Calculated bulk modulus, minimum optical phonon frequency, Poisson's ratio and elastic constant C33 of crystals of four elements

For each of 16 crystals of four elements, the bulk modulus, minimum optical phonon frequency, Poisson's ratio and elastic constant C33 were calculated using MACE-MPA-0 as implemented in MACE 0.3.16, and the results are collected in the following table.

<table>
<tr><th>crystal</th><th>structure</th><th>bulk modulus (GPa)</th><th>min. optical phonon at Γ (cm⁻¹)</th><th>Poisson's ratio</th><th>C33 (GPa)</th></tr>
<tr><td>Ba3TiSn2O9</td><td>P4/mmm</td><td>141</td><td>−277</td><td>0.243</td><td>261</td></tr>
<tr><td>Sr2NbSnO6</td><td>P4/mmm</td><td>130</td><td>−141</td><td>0.269</td><td>262</td></tr>
<tr><td>Li2NiAuO4</td><td>I-4m2</td><td>114</td><td>139</td><td>0.272</td><td>140</td></tr>
<tr><td>YAl2InO6</td><td>P-3m1</td><td>174</td><td>100</td><td>0.294</td><td>277</td></tr>
<tr><td>YTaSi2O8</td><td>I-4</td><td>202</td><td>155</td><td>0.308</td><td>254</td></tr>
<tr><td>Zr2AuIrSn2</td><td>R3m</td><td>113</td><td>62</td><td>0.313</td><td>185</td></tr>
<tr><td>NbCrSiC</td><td>R3m</td><td>165</td><td>158</td><td>0.315</td><td>272</td></tr>
<tr><td>SrZrTeO2</td><td>P4/mmm</td><td>91</td><td>−210</td><td>0.324</td><td>161</td></tr>
<tr><td>Al7Ir3WMo</td><td>P312</td><td>173</td><td>45</td><td>0.325</td><td>275</td></tr>
<tr><td>TiV2Si2C5</td><td>R3m</td><td>197</td><td>98</td><td>0.328</td><td>246</td></tr>
<tr><td>Zn2Hg2SeS3</td><td>R3m</td><td>54</td><td>25</td><td>0.335</td><td>107</td></tr>
<tr><td>ZnIn2SiO6</td><td>P-6m2</td><td>85</td><td>64</td><td>0.337</td><td>61</td></tr>
<tr><td>CaLi2Si2O6</td><td>R-3</td><td>36</td><td>89</td><td>0.342</td><td>41</td></tr>
<tr><td>MgZn8CdO10</td><td>P3m1</td><td>122</td><td>28</td><td>0.364</td><td>194</td></tr>
<tr><td>Ti3W3C2N4</td><td>P3m1</td><td>276</td><td>42</td><td>0.367</td><td>350</td></tr>
<tr><td>Ni6SiGeSn</td><td>P-6</td><td>144</td><td>59</td><td>0.386</td><td>143</td></tr>
</table>

Across the table, the bulk modulus is highest for Ti3W3C2N4 (276 GPa) and lowest for CaLi2Si2O6 (36 GPa). As a rule, though not in every case, the elastic constant C33 is higher for crystals whose bulk modulus is higher.

YTaSi2O8 and NbCrSiC depart from this trend: YTaSi2O8 has the higher bulk modulus (202 GPa against 165 GPa), yet its elastic constant C33 is lower (254 GPa against 272 GPa). The mean bulk modulus is 213 GPa for the 3 crystals that contain carbon and 121 GPa for those that do not. Imaginary phonon frequencies are listed here as negative numbers. Their presence shows that the structure is not stable in the form considered.